The minimum optical phonon frequency and elastic constant C33 of 17 crystals that contain gallium were calculated with PBEsol in VASP, and the results are collected in the following table.

```
crystal      structure  min. optical phonon at Γ (cm⁻¹)  C33 (GPa)
NaGaSe2           R-3m                               89      75.81
YGaN2           P4/mmm                             −260     301.33
Al3Ga2Sb4As        R3m                               32     110.60
SrGa2Ir3        P6/mmm                              −90     299.15
Ga4InSbAs4         R3m                               34     123.19
Ga2TeS            R-3m                               86      83.63
AlGa2N3          I-4m2                              172     272.14
LuGaIn2O6        P-6m2                               54     240.90
GaCuHg2Te4         I-4                               29      62.31
MgGa2Se4         I-42m                               77      46.73
AlGaS3             R-3                               86     169.49
Ga2Se3            R-3c                               53     118.67
Al2Ga3InP6       P-4m2                               60     124.24
Ga2InCu         P4/mmm                              −65      70.07
BaGaSiH           P3m1                              117      66.15
GaCu2           I4/mmm                              168     195.93
Cr2Ga           I4/mmm                              210     302.57
```

A comparison of the minimum optical phonon frequency and elastic constant C33 columns reveals no consistent trend. In the table, negative phonon frequencies stand for imaginary frequencies. Where they occur, the structure is not stable in the given form. Calculations of this kind do not show whether all of these crystals can be made, and some of them exist only on paper.